Table of minimum direct gap, electron affinity and ionisation energy for sheets that contain antimony

The table lists the minimum direct gap, electron affinity and ionisation energy of 11 sheets that contain antimony. All values come from calculations with HSE06 in VASP 6.6.1. Before these calculations, a relaxation with PBE fixed the crystal structures.

```
crystal,minimum direct gap (eV),electron affinity (eV),ionisation energy (eV)
BiSbI6,3.0,3.940,6.85
SbI3,3.0,3.937,6.75
Sb2SeS2,2.7,3.463,6.03
GeBiSbS4,1.7,4.747,6.28
BiSbTeSe2,1.7,4.733,6.02
BiSbTe3,1.4,4.443,5.57
GeBiSbSe4,1.4,4.676,5.90
BiSb3Te4Se2,1.3,4.371,5.42
BiSb3Te6,1.3,4.369,5.44
Bi3SbTe3Se3,1.2,4.792,5.70
Ge2Sb2S5,1.0,4.796,5.79
```

Ge2Sb2S5 shows the largest electron affinity in the table, at 4.796 eV, while Sb2SeS2 shows the smallest electron affinity, at 3.463 eV. The electron affinity and the minimum direct gap mostly run in opposite directions: a larger electron affinity usually comes with a smaller minimum direct gap. Compared with BiSb3Te4Se2, GeBiSbS4 has a larger electron affinity (4.747 eV against 4.371 eV) and still a minimum direct gap that is larger (1.7 eV against 1.3 eV). The mean electron affinity is 4.740 eV for the 3 crystals that contain germanium and 4.256 eV for all other entries.